This table contains calculated values of ionisation energy and surface energy for 9 films with (100) faces. All calculations were done in CP2K using PBE.

```
crystal        crystal structure    film  ionisation energy (eV)  surface energy (J/m²)
ZrHfO4(100)                 Cmmm  10.2 Å                     7.1                   1.14
ScPO4(100)                   I-4  11.4 Å                     6.6                   0.81
SrI2(100)                   Pnma   6.3 Å                     6.3                   0.06
LuTiClO3(100)               C2/m   9.5 Å                     6.1                   0.95
HfO2(100)               P4_2/nmc  16.0 Å                     5.7                   1.39
Al3Sb2P(100)               I-4m2  10.6 Å                     4.9                   0.59
HfWO4(100)                  P2_1   9.9 Å                     4.6                   1.05
SrAgSeF(100)              P4/nmm   4.2 Å                     4.6                   0.49
Sc4InN5(100)                I4/m   3.6 Å                     3.9                   1.33
```

- No clear relation between the surface energy and the ionisation energy can be seen in this table.
- Of the crystals in the table, 3 contain hafnium. Their mean surface energy is 1.19 J/m², while that of the others is 0.70 J/m².
- HfO2(100) has the highest surface energy (1.39 J/m²) and SrI2(100) the lowest (0.06 J/m²).